Films with (110) faces: calculated work function and density of states near the Fermi level

Listed below are the work function and density of states near the Fermi level of 14 films with (110) faces, as calculated using PBE and the SIESTA 5.4.2 code. Structural relaxation had been carried out beforehand using PBEsol.

<table>
<tr><th>crystal</th><th>crystal structure</th><th>film</th><th>work function (eV)</th><th>DOS within 0.2 eV of the Fermi level (states/eV per atom)</th></tr>
<tr><td>CaHfZnIr(110)</td><td>F-43m</td><td>4.7 Å</td><td>2.12</td><td>0.980</td></tr>
<tr><td>Hf(110)</td><td>fcc</td><td>9.4 Å</td><td>2.81</td><td>1.242</td></tr>
<tr><td>YRh(110)</td><td>CsCl type</td><td>7.2 Å</td><td>3.16</td><td>0.646</td></tr>
<tr><td>Nb3Co2Mo(110)</td><td>Fmm2</td><td>8.5 Å</td><td>3.77</td><td>1.149</td></tr>
<tr><td>LiPd2Ge(110)</td><td>Heusler</td><td>6.4 Å</td><td>3.80</td><td>0.442</td></tr>
<tr><td>LiPd2Bi(110)</td><td>Heusler</td><td>6.8 Å</td><td>3.83</td><td>0.427</td></tr>
<tr><td>Ti2Al3Co(110)</td><td>P4mm</td><td>8.2 Å</td><td>3.85</td><td>0.878</td></tr>
<tr><td>Nb(110)</td><td>bcc</td><td>4.6 Å</td><td>4.06</td><td>1.363</td></tr>
<tr><td>Mn2ZnNi(110)</td><td>P4/mmm</td><td>8.2 Å</td><td>4.13</td><td>0.602</td></tr>
<tr><td>ZnAlIr4B4(110)</td><td>C2/m</td><td>8.5 Å</td><td>4.35</td><td>0.552</td></tr>
<tr><td>CoAuSb4(110)</td><td>P2/m</td><td>6.3 Å</td><td>4.37</td><td>0.466</td></tr>
<tr><td>FeNi(110)</td><td>P4/mmm</td><td>3.5 Å</td><td>4.39</td><td>0.973</td></tr>
<tr><td>CoNiCu(110)</td><td>I4mm</td><td>7.0 Å</td><td>4.50</td><td>1.062</td></tr>
<tr><td>Co3Pd2(110)</td><td>I4/mmm</td><td>7.4 Å</td><td>4.60</td><td>1.034</td></tr>
</table>

The largest work function in the table is that of Co3Pd2(110), at 4.60 eV, whereas CaHfZnIr(110), at 2.12 eV, has the smallest. In the present data, the density of states near the Fermi level gives no reliable indication of the work function.

Despite a similar density of states near the Fermi level, 0.980 states/eV per atom for CaHfZnIr(110) and 0.973 states/eV per atom for FeNi(110), the two crystals differ considerably in work function: 2.12 eV and 4.39 eV. For the 3 crystals that contain nickel, the mean work function amounts to 4.34 eV. The remaining crystals average 3.70 eV.